This table holds calculated values for 9 oxygen interstitials. It gives their gap between filled and empty levels and defect formation energy. PBE in SIESTA was used.

| crystal | crystal structure | defect | gap between filled and empty levels (eV) | defect formation energy (eV) |
|---|---|---|---|---|
| BeO | wurtzite | O interstitial, +2.4% biaxial strain in the (0001) plane, cell of 37 atoms | 5.67 | 8.682 |
| YTaO4 | P2/c | O interstitial, cell of 25 atoms | 3.80 | 1.143 |
| KNaCl2 | R-3m | O interstitial, cell of 29 atoms | 3.28 | 1.198 |
| MgAlInO4 | R3m | O interstitial, cell of 29 atoms | 1.91 | 1.843 |
| Sc4InN5 | C2/m | O interstitial, cell of 31 atoms | 1.12 | 0.861 |
| AlIn3P4 | P-4m2 | O interstitial, cell of 33 atoms | 1.04 | -2.097 |
| SiSn3O8 | Cmmm | O interstitial, cell of 25 atoms | 0.73 | 1.825 |
| PbS | rock salt | O interstitial, cell of 33 atoms | 0.46 | -0.209 |
| AlGa2In3As6 | Cm | O interstitial, cell of 37 atoms | 0.04 | -1.514 |

The largest value of the gap between filled and empty levels is 5.67 eV, for the O interstitial in BeO. The smallest is 0.04 eV, for the O interstitial in AlGa2In3As6. Crystals with a higher defect formation energy mostly have a larger gap between filled and empty levels. The O interstitial in MgAlInO4 is an exception. Its defect formation energy is higher than that of the O interstitial in YTaO4 (1.843 eV against 1.143 eV). But its gap between filled and empty levels is smaller: 1.91 eV against 3.80 eV. Compare also the O interstitial in SiSn3O8 with the O interstitial in Sc4InN5. The O interstitial in SiSn3O8 has the higher defect formation energy of the two (1.825 eV and 0.861 eV). Even so, the gap between filled and empty levels of the O interstitial in SiSn3O8 is smaller: 0.73 eV, against 1.12 eV for the O interstitial in Sc4InN5. Among the crystals, 4 contain oxygen. On average, their gap between filled and empty levels is 3.03 eV. The remaining crystals average 1.19 eV.

All defects are neutral. Atoms are exchanged with the pure elements.